Films with (110) faces: electron affinity, ionisation energy and minimum direct gap

The table below lists the electron affinity, ionisation energy and minimum direct gap of 11 films with (110) faces, calculated with HSEsol in VASP. The geometries used were taken from prior relaxations with PBE.

```
crystal      crystal structure             film  electron affinity (eV)  ionisation energy (eV)  minimum direct gap (eV)
CsH(110)             CsCl type            8.2 Å                   0.758                    3.45                      3.3
TiPtSi(110)       half-Heusler            8.3 Å                   3.993                    4.52                      0.5
SiGe(110)          zinc blende  6.0 Å, H-capped                   3.034                    5.19                      2.2
BSb(110)           zinc blende            3.7 Å                   3.897                    5.44                      2.3
InP(110)           zinc blende           12.6 Å                   3.977                    5.65                      1.7
KI(110)              CsCl type            9.2 Å                   1.819                    5.71                      3.9
ZnTe(110)          zinc blende            6.6 Å                   3.460                    5.86                      2.6
AlP(110)           zinc blende            9.7 Å                   4.567                    6.23                      2.0
CdSe(110)          zinc blende            6.6 Å                   4.007                    6.30                      2.3
CdPdO2(110)               Pmna            3.5 Å                   4.599                    6.51                      1.9
BaCl2(110)            fluorite           10.3 Å                   1.252                    7.22                      6.0
```

- BaCl2(110) came out with the largest minimum direct gap, 6.0 eV. At the other end, TiPtSi(110) gave 0.5 eV.
- In most cases, the crystals with the larger minimum direct gap showed the smaller electron affinity.
- The trend did not hold for AlP(110) compared with TiPtSi(110). Although AlP(110) had the larger minimum direct gap (2.0 eV versus 0.5 eV), its electron affinity (4.567 eV) was larger than that of TiPtSi(110) (3.993 eV).
- Comparing CdSe(110) with InP(110) gave one more exception. For CdSe(110), the minimum direct gap was larger (2.3 eV as opposed to 1.7 eV), whereas the electron affinity was larger (4.007 eV as opposed to 3.977 eV).